The table lists maximum gap near the Fermi level and change in volume per atom for 9 point defects in crystals that contain oxygen, calculated with PBEsol in VASP.

<table>
<tr><th>crystal</th><th>crystal structure</th><th>defect</th><th>max. gap near the Fermi level (eV)</th><th>change in volume (%)</th></tr>
<tr><td>Y2ScInO6</td><td>R3</td><td>12.5% Zn</td><td>3.586</td><td>−1.36</td></tr>
<tr><td>ScAlO3</td><td>R3m</td><td>Ti-doped, cell of 35 atoms</td><td>3.151</td><td>−0.79</td></tr>
<tr><td>LiNbZnO4</td><td>P4_122</td><td>Ta-doped, cell of 28 atoms</td><td>2.949</td><td>0.15</td></tr>
<tr><td>Li7TaO6</td><td>R3</td><td>8.33% N</td><td>2.946</td><td>1.32</td></tr>
<tr><td>Sr2ZrTiO6</td><td>I4/m</td><td>La-doped, cell of 40 atoms</td><td>2.845</td><td>0.10</td></tr>
<tr><td>SnSiO4</td><td>Cmmm</td><td>Al-doped, +1.5% biaxial strain in the (001) plane, cell of 24 atoms</td><td>2.097</td><td>1.27</td></tr>
<tr><td>Sc2GaInO6</td><td>R3</td><td>Pb-doped, cell of 40 atoms</td><td>1.588</td><td>3.18</td></tr>
<tr><td>CrBO3</td><td>R-3c</td><td>8.33% Cl</td><td>0.759</td><td>9.04</td></tr>
<tr><td>VOF</td><td>R-3m</td><td>Ti-doped, cell of 24 atoms</td><td>0.528</td><td>0.59</td></tr>
</table>

Where the maximum gap near the Fermi level is larger, the change in volume per atom is usually smaller. The trend breaks for Li7TaO6 with 8.33% N and Ti-doped VOF. Although the maximum gap near the Fermi level of Li7TaO6 with 8.33% N is larger, at 2.946 eV against 0.528 eV, its change in volume per atom of 1.32 % is larger than the 0.59 % of Ti-doped VOF. The maximum gap near the Fermi level is largest for Y2ScInO6 with 12.5% Zn at 3.586 eV and smallest for Ti-doped VOF at 0.528 eV.